### A computational survey of surface energy and mean nearest-neighbour distance in films with (100) faces that contain platinum

Using PET-MAD-S 1.6 within UPET 0.3.1, we calculated the surface energy and mean nearest-neighbour distance of 16 films with (100) faces that contain platinum. The results are collected in the table.

<table>
<tr><th>crystal</th><th>crystal structure</th><th>film</th><th>surface energy (J/m²)</th><th>mean nearest-neighbour distance (Å)</th></tr>
<tr><td>Hf4CdPt(100)</td><td>C2/m</td><td>17.3 Å</td><td>2.6</td><td>2.8405</td></tr>
<tr><td>PtBi2(100)</td><td>I4/mmm</td><td>6.8 Å</td><td>0.5</td><td>2.7149</td></tr>
<tr><td>PdPt4(100)</td><td>C2/m</td><td>4.0 Å</td><td>2.0</td><td>2.6858</td></tr>
<tr><td>TiPt(100)</td><td>Pmma</td><td>9.3 Å</td><td>1.9</td><td>2.6468</td></tr>
<tr><td>ZrPtSi2(100)</td><td>Pmn2_1</td><td>8.1 Å</td><td>1.5</td><td>2.5208</td></tr>
<tr><td>Al4CuPt(100)</td><td>I422</td><td>12.2 Å</td><td>1.6</td><td>2.5094</td></tr>
<tr><td>YPt2Si2(100)</td><td>P4/nmm</td><td>8.4 Å</td><td>1.4</td><td>2.5064</td></tr>
<tr><td>Cu2Pt(100)</td><td>C2/m</td><td>4.0 Å</td><td>2.1</td><td>2.4880</td></tr>
<tr><td>PdPtGe2(100)</td><td>Pmn2_1</td><td>7.4 Å</td><td>1.2</td><td>2.4702</td></tr>
<tr><td>Pt2SiSn(100)</td><td>Pmn2_1</td><td>5.4 Å</td><td>1.3</td><td>2.4543</td></tr>
<tr><td>PtGeSe(100)</td><td>Pca2_1</td><td>12.0 Å</td><td>1.0</td><td>2.4339</td></tr>
<tr><td>Pt2SiGe(100)</td><td>Pmn2_1</td><td>5.5 Å</td><td>1.4</td><td>2.4172</td></tr>
<tr><td>NiPtGe2(100)</td><td>Pmn2_1</td><td>7.2 Å</td><td>1.4</td><td>2.3838</td></tr>
<tr><td>PtIrSi2(100)</td><td>Pmn2_1</td><td>3.5 Å</td><td>1.5</td><td>2.3630</td></tr>
<tr><td>NiPtGe(100)</td><td>Pmmn</td><td>9.8 Å</td><td>1.3</td><td>2.3499</td></tr>
<tr><td>ThPt2B2C(100)</td><td>I4/mmm</td><td>5.7 Å</td><td>2.1</td><td>1.9043</td></tr>
</table>

The surface energy ranges from 0.5 J/m² for PtBi2(100) to 2.6 J/m² for Hf4CdPt(100). Within this table, no clear relation between the surface energy and the mean nearest-neighbour distance is apparent.